# Computed volume per atom and minimum direct gap for crystals that contain beryllium

Below are volume per atom and minimum direct gap of 10 crystals that contain beryllium, calculated with MS2 using GPAW.

```
crystal             volume per atom (Å³)  minimum direct gap (eV)
BeSO4 (I-4)                         11.7                    7.887
BeTe (zinc blende)                  22.2                    4.103
MgBeSe2 (P3m1)                      21.5                    3.367
NaBeP (P6_3/mmc)                    16.9                    2.349
BeCdSeS (R3m)                       20.9                    2.312
NaBeAs (P6_3/mmc)                   18.6                    1.963
NaBeSb (P6_3/mmc)                   22.8                    1.768
BeSiAs2 (I-42d)                     18.9                    1.418
BeGeAs2 (I-42d)                     19.7                    1.368
Be2InN2Cl (P-6m2)                   11.1                    1.118
```

Sorting by the minimum direct gap does not sort the volume per atom in any clear way. The largest volume per atom belongs to NaBeSb (22.8 Å³) and the smallest to Be2InN2Cl (11.1 Å³).